### Maximum zone-centre phonon frequency without LO shift and minimum direct gap for crystals that contain calcium

The table lists 10 crystals that contain calcium with their maximum zone-centre phonon frequency without LO shift and minimum direct gap. All values were calculated with PBE in the unnamed code.

```
crystal,structure,"max. phonon at Γ, no LO shift (cm⁻¹)",minimum direct gap (eV)
Ca2Zn3Te3Se2,R3m,253,0.6
Ca4LiGaAs4,Cm,457,0.2
SrCaSn2O6,I-42m,716,1.8
Ba2CaMoO6,I4/m,758,2.2
Ca2TiPbO6,P4/mmm,777,1.3
CaZrSeC,P3m1,782,1.1
Ba2CaWO6,I4/m,788,2.9
SrCaHf2O6,I-42m,801,4.2
SrCaHf2O6,P4/mmm,828,3.8
CaO2,I4/mmm,863,2.9
```

CaO2 has the highest maximum zone-centre phonon frequency without LO shift, with 863 cm⁻¹. Ca2Zn3Te3Se2 has the lowest, with 253 cm⁻¹. As a rule, a larger minimum direct gap comes with a higher maximum zone-centre phonon frequency without LO shift. The trend is clear but not strict. SrCaSn2O6 and CaZrSeC go against this tendency. SrCaSn2O6 has the larger minimum direct gap of the two (1.8 eV against 1.1 eV). Yet its maximum zone-centre phonon frequency without LO shift is lower (716 cm⁻¹ against 782 cm⁻¹). The mean maximum zone-centre phonon frequency without LO shift is 790 cm⁻¹ for the 7 crystals that contain oxygen. It is 497 cm⁻¹ for the remaining crystals.